Elemental crystals: band gap, mean nearest-neighbour distance and minimum optical phonon frequency

We calculated the band gap, mean nearest-neighbour distance and minimum optical phonon frequency of 6 elemental crystals. The method was r2SCAN+D3(BJ), and the program was GPAW.

| crystal | structure | band gap (eV) | mean nearest-neighbour distance (Å) | min. optical phonon at Γ (cm⁻¹) |
|---|---|---|---|---|
| Cd | hcp | 0.000 | 2.961 | 39.3 |
| S | P3_221 | 2.103 | 2.072 | 122.7 |
| S | P3_121 | 2.106 | 2.072 | 122.8 |
| As | R-3m | 0.000 | 2.513 | 188.2 |
| Te | P3_121 | 0.289 | 2.843 | 89.2 |
| Tl | hcp | 0.000 | 3.378 | 32.8 |

Of all crystals here, As has the highest minimum optical phonon frequency. Its value is 188.2 cm⁻¹. The lowest minimum optical phonon frequency belongs to Tl, with 32.8 cm⁻¹. The table shows a trend. When the mean nearest-neighbour distance is larger, the minimum optical phonon frequency is mostly lower. Compare As and S (P3_221): mean nearest-neighbour distance 2.513 Å and 2.072 Å, minimum optical phonon frequency 188.2 cm⁻¹ and 122.7 cm⁻¹. Here the crystal with the larger mean nearest-neighbour distance has the higher minimum optical phonon frequency, against the trend.